## Calculated mean nearest-neighbour distance and surface energy for films that contain manganese

The table lists mean nearest-neighbour distance and surface energy for 16 films that contain manganese. All values were calculated with SevenNet-0 in SevenNet.

| crystal | crystal structure | film | mean nearest-neighbour distance (Å) | surface energy (J/m²) |
|---|---|---|---|---|
| Mn2BiSb(11-20) | P-6m2 | 8.4 Å | 2.7576 | 0.70 |
| MnBi(10-10) | NiAs type | 3.7 Å | 2.8120 | 0.50 |
| MnFeNiPd(110) | P4mm | 7.6 Å | 2.4882 | 1.21 |
| Mn2ZnNi(110) | P4/mmm | 4.1 Å | 2.4348 | 1.48 |
| MnCoNiPt(110) | Pmm2 | 8.5 Å | 2.4438 | 1.20 |
| Mn2AlB2(100) | Cmmm | 8.6 Å | 2.0093 | 2.51 |
| KMnP(100) | P4/nmm | 5.7 Å | 2.5519 | 0.60 |
| MnAu4(110) | I4/m | 13.7 Å | 2.7356 | 0.77 |
| MnO2(100) | rutile | 8.9 Å | 1.8826 | 0.96 |
| Mn2Ga5(100) | P4/mbm | 4.3 Å | 2.4743 | 0.99 |
| LaMnAs(100) | P4/nmm | 8.0 Å | 2.5189 | 0.87 |
| MnFeCo2(110) | P4mm | 3.4 Å | 2.3899 | 1.80 |
| MnGa(101) | P4/mmm | 13.1 Å | 2.6126 | 1.24 |
| MnCoB2(100) | Pmn2_1 | 6.0 Å | 1.9330 | 2.60 |
| MnCoSn(11-20) | P6_3/mmc | 4.3 Å | 2.5177 | 0.97 |
| MnRhSb(110) | half-Heusler | 8.5 Å | 2.6071 | 1.27 |

At the top of the mean nearest-neighbour distance range is MnBi(10-10), with 2.8120 Å. At the bottom is MnO2(100), with 1.8826 Å. The surface energy and the mean nearest-neighbour distance tend to move in opposite directions. Crystals with a higher surface energy mostly have a smaller mean nearest-neighbour distance. Compare MnRhSb(110) with MnO2(100). The surface energy of MnRhSb(110) is higher, at 1.27 J/m² against 0.96 J/m². The mean nearest-neighbour distance of MnRhSb(110) is larger, at 2.6071 Å against 1.8826 Å. This breaks the trend.